## Computed mean nearest-neighbour distance, minimum direct gap and density of crystals of space group I4/mmm

We calculated mean nearest-neighbour distance, minimum direct gap and density for 11 crystals of space group I4/mmm. The method was AM05. The program was SIESTA. The results are listed below. Unlike the other columns, the mean atomic mass needs no calculation. It is fixed by the formula.

```
crystal	mean atomic mass (u)	mean nearest-neighbour distance (Å)	minimum direct gap (eV)	density (g/cm³)
Pb5Te4S	157.85	3.12	0.5	8.0
Cs5Sr2Sb3	120.51	3.71	0.5	4.2
YAl4N5	26.69	1.99	0.5	4.5
Nb2O5	37.97	1.91	0.9	3.3
Ag2SnBr4Cl2	80.55	2.74	1.1	4.9
Bi2SeO2	105.79	2.53	1.3	9.3
Li2SiN2	14.00	1.81	1.7	1.6
Ba3Sn2O7	63.45	2.25	1.8	6.7
Sc2SeO2	40.18	2.27	2.0	4.6
CsLi2CuO2	40.39	2.14	2.6	4.6
Rb2HgF4	63.93	2.37	3.6	5.2
```

The mean atomic masses mostly follow the mean nearest-neighbour distances. A crystal with a larger mean nearest-neighbour distance usually has a higher mean atomic mass. Compare Cs5Sr2Sb3 with Pb5Te4S. The mean nearest-neighbour distance of Cs5Sr2Sb3, 3.71 Å, is larger than the 3.12 Å of Pb5Te4S. The mean atomic mass of Cs5Sr2Sb3, 120.51 u, is lower than the 157.85 u of Pb5Te4S. This goes against the tendency. The mean nearest-neighbour distance ranges from 1.81 Å for Li2SiN2 to 3.71 Å for Cs5Sr2Sb3.